Computed density of states near the Fermi level, surface energy, work function and mean nearest-neighbour distance for films that contain boron

The table below lists the density of states near the Fermi level, surface energy, work function and mean nearest-neighbour distance of 13 films that contain boron, as calculated with r2SCAN in the unnamed code.

```
crystal         crystal structure    film  DOS within 0.2 eV of the Fermi level (states/eV per atom)  surface energy (J/m²)  work function (eV)  mean nearest-neighbour distance (Å)
RuOsB4(110)                  Pmm2  12.2 Å                                                      0.287                    2.2               5.433                               1.9104
MoB2(11-20)                P6/mmm   6.0 Å                                                      0.511                    2.2               5.333                               1.9297
MoB4(110)                    Immm  10.1 Å                                                      0.234                    2.1               5.099                               1.8296
Co2MoB4(001)                 Immm   6.2 Å                                                      0.595                    2.6               5.081                               1.9272
TiB2(10-11)                P6/mmm  12.1 Å                                                      0.235                    3.2               4.550                               1.9286
LuRuB4(010)                  Pbam  11.4 Å                                                      0.230                    3.1               4.532                               1.9456
Ta2BP(11-20)                 R-3m   8.3 Å                                                      0.499                    2.6               4.388                               2.2767
Ni2B(100)                  I4/mcm   7.4 Å                                                      0.663                    2.9               4.376                               2.0013
HfB2(10-11)                P6/mmm  10.6 Å                                                      0.234                    3.1               4.277                               2.0072
Lu2AlGaB8(010)               Amm2  13.8 Å                                                      0.254                    2.9               4.238                               1.9601
TiNbB2(010)                  Amm2   6.5 Å                                                      0.663                    3.7               3.932                               2.0344
ThWB4(010)                   Cmmm   9.6 Å                                                      0.368                    2.3               3.112                               2.0430
Ti2BC(100)                 P2_1/m   8.7 Å                                                      0.332                    1.7               3.108                               2.0110
```

Of the crystals in the table, TiNbB2(010) had the highest surface energy, at 3.7 J/m², and Ti2BC(100) the lowest, at 1.7 J/m². No clear relation between the mean nearest-neighbour distance and the surface energy was apparent in this table. The crystals MoB2(11-20) and LuRuB4(010) had nearly the same mean nearest-neighbour distance (1.9297 Å and 1.9456 Å) but clearly different values of surface energy (2.2 J/m² and 3.1 J/m²).